Below are 9 point defects in crystals that contain aluminium. For each, the table gives outward shift of the neighbours and density of states near the Fermi level as calculated with r2SCAN in the unnamed code.

| crystal | crystal structure | defect | mean outward shift of neighbours (Å) | DOS within 0.4 eV of the Fermi level (states/eV per atom) |
|---|---|---|---|---|
| Ti4Al2WC3 | R3m | W vacancy, cell of 39 atoms | -0.006 | 0.34 |
| AlB2AsP2 | Cm | Al vacancy, +3% biaxial strain in the (10-10) plane, cell of 23 atoms | -0.186 | 0.14 |
| Al4RhRu3 | Im-3m | Al vacancy, cell of 31 atoms | -0.051 | 0.69 |
| Al4CuPt | R-3m | Al vacancy (4-fold site), cell of 23 atoms | 0.038 | 0.31 |
| Al2NiRu | P4/mmm | Al-on-Ru antisite, cell of 32 atoms | 0.034 | 0.33 |
| Al13Os4 | C2/m | Os-on-Al antisite (site 5 of 7), cell of 34 atoms | -0.035 | 0.22 |
| Ti3Al5Co4 | Pm | Al vacancy (site 2 of 5), cell of 23 atoms | -0.018 | 0.65 |
| Al3Fe5 | Im-3m | Fe-on-Al antisite, cell of 32 atoms | -0.032 | 0.72 |
| Al2Mo | P4/mmm | Mo vacancy, +0.75% biaxial strain in the (001) plane, cell of 47 atoms | -0.038 | 0.46 |

For density of states near the Fermi level, the top value is 0.72 states/eV per atom, for the Fe-on-Al antisite in Al3Fe5. The bottom value is 0.14 states/eV per atom, for the Al vacancy in AlB2AsP2. No clear trend connects outward shift of the neighbours with density of states near the Fermi level for these crystals.